Crystals of space group P1 with their calculated Poisson's ratio, bulk modulus and density

This table gives calculated Poisson's ratio, bulk modulus and density for 17 crystals of space group P1. The method is SevenNet-0, and the calculations were done in SevenNet 0.13.0.

| crystal | Poisson's ratio | bulk modulus (GPa) | density (g/cm³) |
|---|---|---|---|
| K2Li8TaNbO10 | 0.2500 | 64.4 | 3.757 |
| Li2Al2Si3GeO12 | 0.2700 | 120.0 | 3.361 |
| NaLiCuW2O8 | 0.2933 | 67.7 | 6.242 |
| Al3In5O12 | 0.3129 | 157.7 | 6.427 |
| Na8TiSiO8 | 0.2766 | 51.2 | 2.576 |
| Ba3SrIn4O10 | 0.3170 | 92.7 | 5.950 |
| SiGeSnO6 | 0.2179 | 28.8 | 3.812 |
| Sc2GaInO6 | 0.3329 | 117.8 | 4.957 |
| SiGe2SnO8 | 0.2069 | 23.9 | 3.237 |
| Cs4GaB3Se12 | 0.3418 | 9.5 | 4.061 |
| Al3GaTe2Se2S2 | 0.2241 | 19.6 | 3.662 |
| Mg3Si2Ge2SnN8 | 0.2865 | 130.4 | 4.285 |
| MgSiGeSnN4 | 0.2980 | 106.8 | 4.796 |
| Y2Al2GaInN6 | 0.3281 | 142.5 | 4.992 |
| Mg4SiGeSn2N8 | 0.2836 | 137.1 | 4.411 |
| NaLi7HfO6 | 0.2589 | 72.6 | 3.925 |
| CaCuAuSn2 | 0.4225 | 55.7 | 7.639 |

At one end of the Poisson's ratio column stands CaCuAuSn2 with 0.4225. At the other end stands SiGe2SnO8 with 0.2069. In most pairs of crystals, the one with the higher Poisson's ratio also has the higher density. Compare Cs4GaB3Se12 with NaLiCuW2O8. With 0.3418 against 0.2933, Cs4GaB3Se12 has the higher Poisson's ratio. Its density, however, is lower, at 4.061 g/cm³ against 6.242 g/cm³.